Below are 15 crystals that contain magnesium. Their formation energy and band gap were computed at the PBEsol level with GPAW.

| crystal | formation energy (eV/atom) | band gap (eV) |
|---|---|---|
| MgZn2Hg (Heusler) | 0.02 | 0.00 |
| Mg4TlSb (R-3m) | -0.18 | 0.00 |
| LuMgGa3In3 (P-4m2) | -0.21 | 0.00 |
| BaMgSi (P4/nmm) | -0.42 | 0.00 |
| LaMg2Mn (P4/mmm) | 0.23 | 0.00 |
| MgPt3O6 (Cmmm) | -1.05 | 0.33 |
| Mg3CdHgSe4S (Pm) | -0.91 | 0.69 |
| MgScTe2I (I-4m2) | -0.89 | 0.83 |
| MgZn3Se2S2 (Amm2) | -0.87 | 1.67 |
| Mg2ScTaO6 (Pmm2) | -2.71 | 2.55 |
| MgZn3Cl8 (Immm) | -1.30 | 2.95 |
| NaMgHCl2 (P2/m) | -1.31 | 4.05 |
| K2MgH2F2 (I4/mmm) | -1.70 | 4.55 |
| KNaMgF4 (I4mm) | -3.06 | 6.11 |
| NaMgF3 (Cmcm) | -3.20 | 6.65 |

The formation energy ranges from -3.20 eV/atom for NaMgF3 to 0.23 eV/atom for LaMg2Mn. So LaMg2Mn has the highest value, and NaMgF3 has the lowest. The band gap and the formation energy are roughly opposed here. A larger band gap generally comes with a lower formation energy. An exception to the trend: MgZn3Se2S2 has a larger band gap than MgPt3O6 (1.67 eV against 0.33 eV), but a higher formation energy (-0.87 eV/atom against -1.05 eV/atom). Of the crystals in the table, 3 contain fluorine. Their average formation energy is -2.65 eV/atom. For the remaining crystals the average is -0.80 eV/atom.